# Lattice parameter a, minimum direct gap and density of crystals of space group P3m1 that contain sulfur

For 16 crystals of space group P3m1 that contain sulfur I computed the lattice parameter a, minimum direct gap and density with PBEsol+D3(BJ) in SIESTA 5.4.2, and the results are collected in the table below. Unlike the other columns, the mean atomic mass is simply worked out from the formula.

```
crystal	a (Å)	minimum direct gap (eV)	density (g/cm³)	mean atomic mass (u)
Zn3Cd3Te5S	4.33	0.581	5.76	100.3
Zn3Pb3Te5S	4.32	1.215	6.11	124.0
Mg3Zn3Te5S	4.32	1.428	4.58	78.3
Na3LiS4	4.29	1.138	2.20	25.5
Cd2SeS	4.18	0.744	5.39	84.0
Cd8SeS7	4.12	0.884	5.03	75.2
Cd2HgS3	4.11	0.575	5.90	86.9
Mg2SeS	4.09	2.700	2.75	39.9
MgCdS2	4.04	2.127	3.62	50.2
MgS	4.00	3.425	2.09	28.2
In4Se3S	3.94	0.450	5.58	91.0
Zn3TeS2	3.94	0.369	4.94	64.6
Zn2CdHgS4	3.93	0.800	5.43	71.5
CdZnS2	3.92	1.562	4.63	60.5
Zn2SeS	3.87	1.597	4.86	60.4
Al4Se3S	3.66	2.266	3.41	47.1
```

The minimum direct gap spans from 0.369 eV for Zn3TeS2 up to 3.425 eV for MgS. On the whole, a larger minimum direct gap goes along with a lower density in this set. One pair that goes against the trend is Zn3Pb3Te5S and Zn3TeS2. The minimum direct gap is 1.215 eV for Zn3Pb3Te5S and 0.369 eV for Zn3TeS2, while the density is 6.11 g/cm³ and 4.94 g/cm³, so the density of Zn3Pb3Te5S is higher despite its larger minimum direct gap. As with any calculation of this kind, it remains open whether all of these crystals can be made, and some of them exist only on paper.